Calculated values of effective electron mass, effective hole mass and band gap for 8 crystals that contain arsenic follow. Method: LDA. Program: CP2K 2026.2. The structures used here were first relaxed with PBE+D3(BJ).

| crystal | structure | electron mass (mₑ) | hole mass (mₑ) | band gap (eV) |
|---|---|---|---|---|
| Al2AsPSe4S4 | P2 | 0.673 | 0.844 | 1.14 |
| Si3Ge3As2P4 | Cm | 0.291 | 0.306 | 0.38 |
| SbAsS3 | Pmn2_1 | 0.378 | 1.144 | 0.93 |
| As2SeSCl2 | P2_1/m | 0.405 | 1.095 | 1.16 |
| AlAsSe2S2 | P-4 | 0.694 | 0.625 | 1.03 |
| AgAsH4O4 | P2/m | 0.611 | 1.372 | 0.81 |
| Al2AsPSe4S4 | P-4 | 0.992 | 0.839 | 1.14 |
| AsPN2Cl4 | Cm | 3.006 | 2.778 | 2.65 |

A larger effective electron mass mostly goes with a larger band gap in this table. One case against the trend: for AlAsSe2S2 the effective electron mass is 0.694 mₑ and the band gap is 1.03 eV, for As2SeSCl2 the effective electron mass is 0.405 mₑ and the band gap is 1.16 eV. The larger effective electron mass here comes with the smaller band gap. Not all crystals here are known to be makeable. Some exist only as calculated structures.